# Work function and density of states near the Fermi level for a set of films that contain silicon

Here you will find 9 films that contain silicon with their work function and density of states near the Fermi level, each value calculated using AM05 as implemented in Quantum ESPRESSO 7.5. The geometries used here come from an earlier relaxation with PBE, not with the method that produced the tabulated values.

```
crystal         crystal structure    film  work function (eV)  DOS within 0.2 eV of the Fermi level (states/eV per atom)
Pt2SiGe(010)               Pmn2_1  11.6 Å                 4.7                                                        0.3
CoPdSi2(010)               P2_1/m   9.9 Å                 4.7                                                        0.4
NiSi2(111)               fluorite   6.3 Å                 4.5                                                        0.5
NiPtSi(110)                 I-4m2   9.8 Å                 5.0                                                        0.5
HfTiSi2(100)               Pmn2_1   5.6 Å                 4.0                                                        0.5
ZrTiSi2(100)               Pmn2_1   7.5 Å                 3.7                                                        0.6
W3Mo2Si10(010)               Fmmm   7.9 Å                 4.4                                                        0.6
TiSi(010)                    Cmmm  18.8 Å                 3.6                                                        0.7
ZrVSi(100)                 P4/nmm  11.1 Å                 3.9                                                        0.8
```

At 5.0 eV, NiPtSi(110) tops the table in work function, while TiSi(010) sits at the bottom with 3.6 eV. Looking down the table, you will see that a smaller work function mostly comes with a higher density of states near the Fermi level, although not in every case. NiPtSi(110) runs against this trend. Its density of states near the Fermi level is higher than that of Pt2SiGe(010) (0.5 states/eV per atom against 0.3 states/eV per atom), yet its work function is larger (5.0 eV against 4.7 eV).